### Calculated band gap, density and mean nearest-neighbour distance for crystals of space group P31m that contain sulfur

The table holds calculated band gap, density and mean nearest-neighbour distance. It covers 7 crystals of space group P31m that contain sulfur. The calculations used PBEsol in GPAW.

\begin{tabular}{lrrr}
\hline
crystal & band gap (eV) & density (g/cm³) & mean nearest-neighbour distance (Å) \\
\hline
Al6SeC3S2 & 1.571 & 3.0 & 2.049 \\
Cs4Au6S5 & 2.231 & 6.4 & 2.633 \\
Zn3SiGe2C3S3 & 1.358 & 4.8 & 2.047 \\
K4Au6S5 & 2.000 & 6.0 & 2.559 \\
Mg3SeS2 & 3.001 & 2.5 & 2.463 \\
Rb4Au6S5 & 2.148 & 6.3 & 2.594 \\
MgZn5S6 & 2.287 & 3.8 & 2.328 \\
\hline
\end{tabular}

In most cases a larger mean nearest-neighbour distance goes with a higher density. This is a tendency, not a law. An exception: Mg3SeS2 has a larger mean nearest-neighbour distance than Zn3SiGe2C3S3 (2.463 Å against 2.047 Å). Its density is lower all the same (2.5 g/cm³ against 4.8 g/cm³). The mean nearest-neighbour distance increases step by step in K4Au6S5 2.559 Å, Rb4Au6S5 2.594 Å, Cs4Au6S5 2.633 Å. Only one element changes, down the group. Compare Al6SeC3S2 and Zn3SiGe2C3S3. Mean nearest-neighbour distance: 2.049 Å and 2.047 Å. Density: 3.0 g/cm³ and 4.8 g/cm³. Similar mean nearest-neighbour distance, different density. Measured band gaps are usually larger than those from PBEsol.